### Elastic constant C13 and elastic constant C33 of crystals that contain indium

This table gives calculated values of elastic constant C13 and elastic constant C33 for 9 crystals that contain indium. The calculations were done with PBEsol in the unnamed plane-wave code. Only the mean atomic mass column was not calculated in this way: it is taken from the formula.

```
crystal     structure  C13 (GPa)  C33 (GPa)  mean atomic mass (u)
In3Ir2          P-3m1     100.78     278.68                 145.8
InAgHg2Te4      I-42m      37.79      54.06                 141.8
In2SnTe         I-42d      28.69      50.52                 119.0
MnGaInTe4         I-4      21.57      41.41                 107.1
In3Cu2          P-3m1      58.48     103.18                  94.3
In2Ni3Ag        P-6m2      69.66     214.21                  85.6
GaInAsN           R3m      50.71     179.24                  68.4
GaIn5N6          P31m      90.83     242.21                  60.7
ScInN2          P-3m1     104.07     238.63                  46.9
```

Of the crystals in the table, In3Ir2 has the highest elastic constant C33, at 278.68 GPa, and MnGaInTe4 has the lowest, at 41.41 GPa. In most cases, a crystal whose elastic constant C13 is higher also has a higher elastic constant C33. Compare In3Cu2 with GaInAsN. Although In3Cu2 has the higher elastic constant C13 of the two (58.48 GPa and 50.71 GPa), its elastic constant C33 of 103.18 GPa is lower than the 179.24 GPa of GaInAsN. The 3 crystals that contain tellurium have a mean elastic constant C33 of 48.66 GPa, while the rest have a mean of 209.36 GPa.